The table lists the minimum direct gap, density and effective hole mass of 12 crystals that contain indium, calculated with PBEsol in VASP 6.6.1. These results do not establish that each crystal can be made. Some of the structures exist only on paper.

```
crystal        structure  minimum direct gap (eV)  density (g/cm³)  hole mass (mₑ)
ScAlGa4In2O12         P1                    2.147              5.6             0.9
LaIn2PO6           P-3m1                    1.917              5.8             2.8
In2BiSe4          P4/nnc                    1.635              6.1             0.6
Al4GaInP6           P3m1                    1.417              3.1             0.4
Ga5InN6             P31m                    1.369              6.3             0.4
InAlN2             P-6m2                    1.305              5.6             0.6
Al3In2As3P2         Imm2                    1.204              4.2             0.2
AlIn3AsP3           Aem2                    0.844              4.5             0.2
Al3Ga3InAs7           Cm                    0.783              4.7             0.1
YAlIn2N4            P3m1                    0.783              5.6             0.7
InCo3O6               R3                    0.486              6.9             3.9
AlIn3SbP3           Pmm2                    0.444              4.7             0.1
```

In most cases, a crystal whose density is higher also has a larger effective hole mass. An exception: Ga5InN6, with a higher density than ScAlGa4In2O12 (6.3 g/cm³ against 5.6 g/cm³), has an effective hole mass of 0.4 mₑ, which is smaller than the 0.9 mₑ of ScAlGa4In2O12. The 3 crystals that contain oxygen have a mean effective hole mass of 2.5 mₑ. The others have a mean of 0.4 mₑ.